The table below lists the change in volume per atom and distance to the site's neighbours of 19 point defects in crystals that contain iron, calculated with SevenNet-0 in SevenNet.

<table>
<tr><th>crystal</th><th>crystal structure</th><th>defect</th><th>change in volume (%)</th><th>mean distance to neighbours (Å)</th></tr>
<tr><td>ThFe2</td><td>cubic Laves</td><td>25% Hf</td><td>-4.00</td><td>3.03</td></tr>
<tr><td>ThFe3</td><td>R-3m</td><td>11.1% Hf</td><td>-1.68</td><td>3.02</td></tr>
<tr><td>NbFe2</td><td>P6_3/mmc</td><td>25% Hf</td><td>2.74</td><td>2.88</td></tr>
<tr><td>AlGaFe3</td><td>R-3m</td><td>25% Cd</td><td>1.19</td><td>2.84</td></tr>
<tr><td>Sr2TiFeO6</td><td>Fm-3m</td><td>Ca-doped, cell of 40 atoms</td><td>-0.84</td><td>2.75</td></tr>
<tr><td>FePd</td><td>R-3m</td><td>Au-doped, cell of 32 atoms</td><td>0.41</td><td>2.72</td></tr>
<tr><td>Fe3Ge</td><td>Cu3Au type</td><td>Sb-doped, cell of 32 atoms</td><td>1.82</td><td>2.68</td></tr>
<tr><td>FeRh</td><td>CsCl type</td><td>6.25% Mn</td><td>0.45</td><td>2.67</td></tr>
<tr><td>AlFeNiRu</td><td>F-43m</td><td>Pt-doped, cell of 32 atoms</td><td>0.50</td><td>2.58</td></tr>
<tr><td>FeCo3B2</td><td>Fmm2</td><td>Cu-doped, cell of 36 atoms</td><td>0.90</td><td>2.52</td></tr>
<tr><td>FeNi3</td><td>I4/mmm</td><td>12.5% Zn</td><td>0.07</td><td>2.51</td></tr>
<tr><td>Fe9Co7</td><td>Pm-3m</td><td>Mn-doped, cell of 32 atoms</td><td>-0.56</td><td>2.50</td></tr>
<tr><td>FeNi</td><td>C2</td><td>16.7% Co</td><td>-0.87</td><td>2.50</td></tr>
<tr><td>FeCo2Ni</td><td>P4/mmm</td><td>Cr-doped, cell of 32 atoms</td><td>-0.13</td><td>2.48</td></tr>
<tr><td>Al2FeB6</td><td>R-3m</td><td>12.5% Ge</td><td>3.05</td><td>2.46</td></tr>
<tr><td>FeCo2Si</td><td>Heusler</td><td>Ni-doped, cell of 32 atoms</td><td>0.12</td><td>2.44</td></tr>
<tr><td>FeCoB</td><td>Fmmm</td><td>25% C</td><td>0.89</td><td>2.14</td></tr>
<tr><td>NbFeO4</td><td>I-4m2</td><td>Mn-doped, cell of 48 atoms</td><td>-0.02</td><td>2.07</td></tr>
<tr><td>BiFeO3</td><td>R3c</td><td>Ga-doped, cell of 40 atoms</td><td>-0.65</td><td>2.04</td></tr>
</table>

Across these crystals, the distance to the site's neighbours gave no useful indication of the change in volume per atom. Similar distance to the site's neighbours did not mean similar change in volume per atom here: Al2FeB6 with 12.5% Ge and Ni-doped FeCo2Si had 2.46 Å and 2.44 Å, but 3.05 % and 0.12 %. The mean distance to the site's neighbours was 2.29 Å among the 3 crystals that contain oxygen and 2.62 Å among the rest. The largest distance to the site's neighbours in the table belonged to ThFe2 with 25% Hf, at 3.03 Å, and the smallest to Ga-doped BiFeO3, at 2.04 Å.